Calculated density and volume per atom of crystals that contain antimony

Here we look at 12 crystals that contain antimony. Their density and volume per atom were calculated in the unnamed code with PBE, and the table below shows the results. The mean atomic mass is included for comparison. It follows from the formula rather than from any calculation.

```
crystal	density (g/cm³)	volume per atom (Å³)	mean atomic mass (u)
Be2SbP3 (P4/mmm)	3.07	21.0	38.8
Ge2SbO3 (P6/mmm)	4.93	17.7	52.5
SbS3 (P6/mmm)	4.21	21.5	54.5
Cu6GeSb (P-6m2)	7.91	15.1	72.0
Al3BSb4 (P-43m)	4.46	27.0	72.3
SbP (CsCl type)	6.14	20.7	76.4
Ge2Sb (P6/mmm)	6.38	23.1	89.0
CuSb (rock salt)	7.72	19.9	92.7
Ge2Sb2Te (Cmc2_1)	5.43	31.6	103.3
Ga2TlBSb4 (Cm)	6.09	28.7	105.2
In3SbTe2 (Immm)	6.61	30.2	120.2
Re2Sb3 (P-3m1)	11.74	20.9	147.5
```

The density ranges from 3.07 g/cm³ for Be2SbP3 up to 11.74 g/cm³ for Re2Sb3. If you plot the mean atomic mass against the density, most points follow a rising trend, so a higher density usually means a higher mean atomic mass. Contrary to this tendency, Cu6GeSb has a higher density than Ge2Sb2Te (7.91 g/cm³ against 5.43 g/cm³), while its mean atomic mass is lower (72.0 u against 103.3 u). Although the atoms of Ge2Sb2Te are heavier, it is the less dense of the two, because they take up more room: 31.6 Å³ per atom against 15.1 Å³ for Cu6GeSb. Since density is the mean atomic mass divided by the volume per atom, this larger volume accounts for the result.